In this table you will find 16 crystals that contain oxygen. I computed their band gap, formation energy and mean nearest-neighbour distance with AM05, running SIESTA.

| crystal | structure | band gap (eV) | formation energy (eV/atom) | mean nearest-neighbour distance (Å) |
|---|---|---|---|---|
| SiO2 | P3_221 | 5.80 | -2.7404 | 1.6310 |
| Sc2Si2O7 | C2/m | 4.40 | -3.1829 | 1.7197 |
| HfO2 | Pca2_1 | 4.30 | -3.5874 | 2.0539 |
| La2B4BrClO8 | P1 | 3.94 | -2.7189 | 1.6790 |
| Mg2SiGeO6 | R3 | 3.17 | -2.3531 | 1.8629 |
| Ba3Ti2O7 | Fmm2 | 2.24 | -3.1823 | 2.1258 |
| HfGeO4 | P-42_1m | 2.17 | -2.5472 | 1.9520 |
| BaTiO3 | P4mm | 1.76 | -3.2773 | 2.0879 |
| TaAg2SbO6 | R-3 | 1.35 | -1.3987 | 2.0647 |
| Sr2InAgO4 | P4/mmm | 1.24 | -1.8213 | 2.1988 |
| Ba2TaAlO6 | P4/mmm | 0.80 | -3.1711 | 2.1285 |
| CuAuO2 | R-3m | 0.00 | 0.0588 | 1.8978 |
| Al2W2S5O3 | Imm2 | 0.00 | -1.2011 | 2.0790 |
| Ti2RuBiO6 | R3 | 0.00 | -1.9609 | 2.0178 |
| HfCuPbO4 | I4mm | 0.00 | -1.8511 | 2.0733 |
| Ba2TaRuO6 | Fm-3m | 0.00 | -2.5775 | 2.1703 |

On the whole, crystals with a higher formation energy have a smaller band gap, though the rule is not strict. Compare Mg2SiGeO6 and Ba2TaAlO6. The formation energy is -2.3531 eV/atom for Mg2SiGeO6 and -3.1711 eV/atom for Ba2TaAlO6, the band gap 3.17 eV and 0.80 eV. Here the crystal with the higher formation energy has the larger band gap, contrary to the trend. A near match in formation energy, -3.1829 eV/atom for Sc2Si2O7 and -3.1711 eV/atom for Ba2TaAlO6, does not carry over to the band gap, which is 4.40 eV and 0.80 eV.